### Crystals of space group P4mm that contain silicon: Fermi velocity and mean nearest-neighbour distance

Calculations with LDA, run in VASP, provide the Fermi velocity and mean nearest-neighbour distance of the 7 crystals of space group P4mm that contain silicon in the table below.

```
crystal	mean Fermi velocity (×10⁵ m/s)	mean nearest-neighbour distance (Å)
CoNiSiGe	3.6	2.330
NiPtSi2	5.8	2.337
TaCoNiSi	2.5	2.406
CoNiSiSn	3.5	2.340
NiPdSi2	6.5	2.343
CoNiSi2	3.4	2.318
NiIrSi2	4.4	2.340
```

We find no clear pattern between the Fermi velocity and the mean nearest-neighbour distance in these crystals. The smallest mean nearest-neighbour distance belongs to CoNiSi2 (2.318 Å), the largest mean nearest-neighbour distance to TaCoNiSi (2.406 Å).

Calculations of this kind do not show whether all of these crystals can be made, and some of them exist only on paper.